For 9 crystals of space group I4/mmm the calculated Fermi velocity and density of states near the Fermi level are given below. The calculations used PBEsol and were run in FLEUR MaX-R8.1. Before these calculations, all structures were relaxed with PBE. The mean atomic mass is fixed by the formula and is not an output of the calculations.

| crystal | mean Fermi velocity (×10⁵ m/s) | DOS within 0.2 eV of the Fermi level (states/eV per atom) | mean atomic mass (u) |
|---|---|---|---|
| ZrH2 | 4.17 | 0.2 | 31.08 |
| Mg2Zn | 11.65 | 0.3 | 38.00 |
| HfH2 | 4.77 | 0.2 | 60.17 |
| Ag | 13.78 | 0.3 | 107.87 |
| In | 14.37 | 0.5 | 114.82 |
| TiW2 | 4.25 | 1.0 | 138.52 |
| Hf2Pd | 4.50 | 0.7 | 154.47 |
| Hf2Cd | 3.34 | 0.7 | 156.46 |
| Au2Pd | 7.76 | 0.4 | 166.79 |

Broadly, a higher mean atomic mass comes with a higher density of states near the Fermi level in this table, although the pattern is not strict. Au2Pd and TiW2 go against this tendency. Au2Pd has the higher mean atomic mass (166.79 u against 138.52 u), yet its density of states near the Fermi level is lower (0.4 states/eV per atom against 1.0 states/eV per atom).